The Young's modulus and elastic constant C44 of crystals of space group P4/mmm that contain nitrogen

The table below lists the Young's modulus and elastic constant C44 of 13 crystals of space group P4/mmm that contain nitrogen, which we calculate with PBEsol in VASP.

| crystal | Young's modulus (GPa) | C44 (GPa) |
|---|---|---|
| Ti4CN3 | 502.9 | 184.3 |
| TiMoCN | 408.0 | 158.4 |
| InAlN2 | 337.6 | 174.8 |
| Lu3InN4 | 329.5 | 131.3 |
| Ga5InN6 | 329.4 | 176.0 |
| Sc2InBiN4 | 249.2 | 84.2 |
| LaMgNO | 179.7 | 83.4 |
| Mg6SbPN2 | 167.8 | 76.4 |
| SrCa2AsN | 117.3 | 40.2 |
| Sr6SbPN2 | 97.5 | 35.3 |
| AgAu2N | 72.7 | 10.4 |
| BaNa2IN | 53.7 | 18.8 |
| BaNa2BrN | 51.3 | 17.3 |

On the whole, the Young's modulus rises with the elastic constant C44, with some exceptions. The tendency does not hold for Ga5InN6 and TiMoCN. With 176.0 GPa against 158.4 GPa, Ga5InN6 has the higher elastic constant C44, yet its Young's modulus is lower: 329.4 GPa against 408.0 GPa. Of the crystals in the table, 4 contain indium. Their mean Young's modulus is 311.4 GPa, that of the others 183.4 GPa. The Young's modulus ranges from 51.3 GPa for BaNa2BrN to 502.9 GPa for Ti4CN3.